Calculations with LDA in VASP 6.6.1 give the degree of spin polarisation near the Fermi level, maximum atomic spin moment and density of states near the Fermi level of the 9 crystals that contain ruthenium listed in the table below. The geometry of each crystal comes from an earlier relaxation with PBEsol, which is a different method from the one used here. The mean atomic mass needs no calculation of this kind, since the formula determines it.

```
crystal               degree of spin polarisation (%)  mean atomic mass (u)  max. spin moment of an atom (μB)  DOS within 0.2 eV of the Fermi level (states/eV per atom)
Sr2ZrRuO6 (I4/m)                                 65.5                 46.35                              1.38                                                        0.3
LaMnRuSi2 (I-4m2)                                27.5                 70.22                              2.27                                                        0.7
BaSrRu2O6 (Imm2)                                  4.0                 52.31                              0.89                                                        0.7
SrRuO3 (I4/mcm)                                  10.9                 47.34                              0.78                                                        0.8
AlCoRu (Cmcm)                                    11.9                 62.33                              1.33                                                        1.1
MnPd2Pt2Ru3 (Pmmm)                               14.0                120.14                              1.36                                                        1.2
AlGaCo2Cu2Ru2 (P4mm)                             33.0                 67.98                              0.90                                                        1.3
GaRu2 (P6_3/mmc)                                  2.2                 90.62                              0.65                                                        1.4
Ni6PtRu (Pmm2)                                    8.8                 81.04                              0.57                                                        1.9
```

The highest degree of spin polarisation near the Fermi level in the table belongs to Sr2ZrRuO6 (65.5 %), the lowest to GaRu2 (2.2 %). A larger maximum atomic spin moment mostly goes together with a higher degree of spin polarisation near the Fermi level in this table, although some crystals depart from this. Compare MnPd2Pt2Ru3 with AlGaCo2Cu2Ru2. The maximum atomic spin moment is 1.36 μB for MnPd2Pt2Ru3 and 0.90 μB for AlGaCo2Cu2Ru2, so that of MnPd2Pt2Ru3 is larger. Even so, the degree of spin polarisation near the Fermi level of MnPd2Pt2Ru3, 14.0 %, is lower than that of AlGaCo2Cu2Ru2, 33.0 %. Compare BaSrRu2O6 and AlGaCo2Cu2Ru2, whose maximum atomic spin moment values, 0.89 μB and 0.90 μB, nearly coincide. The degree of spin polarisation near the Fermi level is 4.0 % for BaSrRu2O6 and 33.0 % for AlGaCo2Cu2Ru2, a clear difference.